**Computed maximum zone-centre phonon frequency without LO shift and volume per atom: crystals of space group P-43m**

Below are maximum zone-centre phonon frequency without LO shift and volume per atom of 9 crystals of space group P-43m, all computed with PET-MAD-S 1.6 using UPET.

```
crystal   max. phonon at Γ, no LO shift (cm⁻¹)  volume per atom (Å³)
Ta4GeC3                                  698.5                  16.3
Au4NF                                    666.4                  18.7
LiPF4                                    512.2                  13.2
Au4PF                                    444.0                  22.4
Au4AsF                                   344.1                  23.9
Cu4SnAs4                                 262.7                  20.5
Sr4Cl5F3                                 247.7                  24.3
Y4P2Te3                                  223.3                  36.2
CdHg3Se4                                 172.1                  29.6
```

Of all entries, Y4P2Te3 has the largest volume per atom, at 36.2 Å³, and LiPF4 the smallest, at 13.2 Å³. Where the maximum zone-centre phonon frequency without LO shift is higher, the volume per atom is usually smaller. This does not hold for Ta4GeC3 and LiPF4. Although Ta4GeC3 has the higher maximum zone-centre phonon frequency without LO shift (698.5 cm⁻¹ against 512.2 cm⁻¹), its volume per atom of 16.3 Å³ is larger than the 13.2 Å³ of LiPF4.